We calculated the longitudinal speed of sound, transverse speed of sound and shear modulus of 18 crystals of space group C2 with PBEsol, using VASP 6.6.1, and list them in the table.

| crystal | longitudinal speed of sound (km/s) | transverse speed of sound (km/s) | shear modulus (GPa) |
|---|---|---|---|
| TaNb3N4 | 8.26 | 5.04 | 255.0 |
| Ta3NbN4 | 7.26 | 4.44 | 265.2 |
| Na3LiAl4O8 | 7.10 | 3.87 | 39.9 |
| Ta3NbP4 | 6.13 | 3.51 | 125.4 |
| Ta4AsP3 | 5.68 | 3.25 | 123.1 |
| Al8Sb4As3P | 5.30 | 2.96 | 34.1 |
| Al2Cu2TeS3 | 5.40 | 2.76 | 32.1 |
| Cd2Ge2AsP3 | 4.88 | 2.67 | 34.8 |
| Al2GaInB2Sb6 | 4.42 | 2.42 | 31.3 |
| Cd2Si2SbAs3 | 4.44 | 2.39 | 29.5 |
| Cd4P6ICl | 4.16 | 2.30 | 25.7 |
| Ga4Ag2As2SeS3 | 4.46 | 2.26 | 26.2 |
| AlIn3Sb2As2 | 3.99 | 2.17 | 25.2 |
| Cd2As3P | 3.69 | 1.99 | 22.1 |
| BaSrC4S4N4 | 3.64 | 1.99 | 10.8 |
| TeSe | 3.11 | 1.81 | 20.2 |
| HfTiSe2S2 | 2.25 | 1.30 | 7.6 |
| ZrSnSe2S2 | 2.19 | 1.20 | 5.9 |

- On the whole, the transverse speed of sound is higher where the longitudinal speed of sound is higher, although the rule is not strict.
- Not every pair fits, however. Compared with Al2GaInB2Sb6, Ga4Ag2As2SeS3 has the higher longitudinal speed of sound, 4.46 km/s against 4.42 km/s, and still its transverse speed of sound of 2.26 km/s is lower than the 2.42 km/s of Al2GaInB2Sb6.
- If we separate the 3 crystals that contain niobium from the rest, their mean longitudinal speed of sound is 7.22 km/s, compared with 4.31 km/s for the rest.